Calculated band gaps of crystals of space group Pnma

The table below gives the band gaps of 16 crystals of space group Pnma, which I calculated with HSE06@PBE in GPAW. Structural relaxation was done separately, with PBEsol, before these runs. Note on the table: the mean atomic mass is taken from the formula and is not a calculated quantity.

\begin{tabular}{lrr}
\hline
crystal & mean atomic mass (u) & band gap (eV) \\
\hline
Sr2Si & 67.78 & 0.808 \\
Bi2Se3 & 130.97 & 1.432 \\
ZnIn2O4 & 51.29 & 2.137 \\
La2Se2O & 90.35 & 2.685 \\
HfPbO3 & 86.74 & 3.733 \\
SrZnO2 & 46.25 & 3.969 \\
BaI2 & 130.38 & 4.112 \\
CsSrBr3 & 92.05 & 5.827 \\
ZrO2 & 41.07 & 6.234 \\
NaZnF3 & 29.07 & 6.312 \\
BaCO3 & 39.47 & 6.422 \\
YHO2 & 30.48 & 6.590 \\
SiO2 & 20.03 & 7.222 \\
MgSiO3 & 20.08 & 7.816 \\
KClO4 & 23.09 & 7.864 \\
NaMgF3 & 20.86 & 9.236 \\
\hline
\end{tabular}

At the top end of band gap is NaMgF3 with 9.236 eV. At the bottom end is Sr2Si with 0.808 eV. Crystals with a larger band gap mostly have a lower mean atomic mass. BaI2 and Sr2Si go against this: BaI2 has the larger band gap of the two (4.112 eV against 0.808 eV), yet its mean atomic mass is higher (130.38 u against 67.78 u). I see the same kind of exception when comparing CsSrBr3 with ZnIn2O4. The band gap of CsSrBr3 is larger, 5.827 eV against 2.137 eV, yet the mean atomic mass of CsSrBr3 is higher, 92.05 u against 51.29 u for ZnIn2O4.